The table holds 6 films that contain copper. It lists their surface energy and mean nearest-neighbour distance. SevenNet was used to compute these with SevenNet-0.

```
crystal           crystal structure    film  surface energy (J/m²)  mean nearest-neighbour distance (Å)
CoCu(11-20)                    R-3m   7.5 Å                   1.93                                 2.39
TlCu2Te2(101)                I4/mmm   3.9 Å                   0.18                                 2.64
CsRbCu2O4(010)                 Amm2  10.2 Å                   0.17                                 2.09
ScAlCu2O4(11-20)              P-3m1   4.5 Å                   1.04                                 1.85
CoCuSiGe(010)                Pmn2_1  16.9 Å                   1.19                                 2.35
MnAlInCu(110)                  P4mm   6.3 Å                   0.95                                 2.59
```

In this table, the mean nearest-neighbour distance and the surface energy show no clear relation. The highest surface energy belongs to CoCu(11-20), with 1.93 J/m². The lowest belongs to CsRbCu2O4(010), with 0.17 J/m².